Calculations with LDA in SIESTA gave the volume per atom and density of 10 crystals that contain germanium. The table shows the results. Unlike the other columns, the mean atomic mass is not computed. It is fixed by the formula.

```
crystal             volume per atom (Å³)  density (g/cm³)  mean atomic mass (u)
MgAg2GeTe4 (I-4)                  30.289             5.64                 102.9
Ge2Sn2TeSe3 (Pm)                  25.095             6.18                  93.4
Ge2Sn (I4_1/amd)                  26.483             5.52                  88.0
CaZnGeSb2 (P-6m2)                 27.425             5.11                  84.3
Ge3As4 (P-43m)                    22.723             5.40                  73.9
LiAg2Ge (Heusler)                 15.227             8.05                  73.8
Ge2Se6C (C222)                    29.635             3.93                  70.1
ZnGeAsP (P-4)                     20.944             4.83                  61.0
Fe3Ge (Cu3Au type)                11.178             8.92                  60.0
Si5Ge (Imm2)                      20.369             2.89                  35.5
```

The volume per atom ranges from 11.178 Å³ for Fe3Ge to 30.289 Å³ for MgAg2GeTe4. There is a trend between the mean atomic mass and the volume per atom. Crystals with a higher mean atomic mass mostly show a larger volume per atom. An exception is Ge2Sn2TeSe3. Its mean atomic mass of 93.4 u is higher than the 70.1 u of Ge2Se6C. Its volume per atom of 25.095 Å³ is smaller than the 29.635 Å³ of Ge2Se6C. Compare ZnGeAsP and Fe3Ge. Their mean atomic mass is almost equal, at 61.0 u and 60.0 u. Their volume per atom differs, at 20.944 Å³ and 11.178 Å³.